Here are 16 crystals of three elements with their maximum atomic spin moment, degree of spin polarisation near the Fermi level and density of states near the Fermi level. These values come from PBE calculations run in VASP.

```
crystal       structure  max. spin moment of an atom (μB)  degree of spin polarisation (%)  DOS within 0.2 eV of the Fermi level (states/eV per atom)
GdGa2Cu            Cmmm                             6.822                             7.75                                                        0.6
DyPtBi     half-Heusler                             4.666                            91.27                                                        2.7
Cr2BiSb           P-6m2                             3.034                            50.47                                                        0.6
Fe2CoRh            Cmcm                             2.953                            72.52                                                        0.9
TiMnN             I-4m2                             2.817                            13.69                                                        0.6
FeNi2Pt            P3m1                             2.761                            67.82                                                        1.2
Al3FeCo4          Im-3m                             2.675                            90.44                                                        0.4
LaMnFe             Imma                             2.638                            28.35                                                        1.1
FeCoP              Amm2                             1.974                            66.68                                                        0.5
TaCrC2             R-3m                             1.926                            30.58                                                        0.5
CoNi2Ru              Cc                             1.620                            32.08                                                        1.5
Co3Cu3Sn2           R3m                             1.514                            60.57                                                        1.1
CoRuH3             Cmcm                             1.417                            61.95                                                        0.7
NiCuPt2           P-6m2                             0.807                            65.95                                                        1.4
RuWO5              I4mm                             0.659                            14.49                                                        0.6
LaCo2P2          I4/mmm                             0.462                            34.74                                                        0.7
```

Sorting by degree of spin polarisation near the Fermi level doesn't put the density of states near the Fermi level values in any recognisable order for this table. The degree of spin polarisation near the Fermi level ranges from 7.75 % for GdGa2Cu up to 91.27 % for DyPtBi. The 3 crystals that contain platinum have a mean degree of spin polarisation near the Fermi level of 75.01 %, and the rest have a mean of 43.41 %.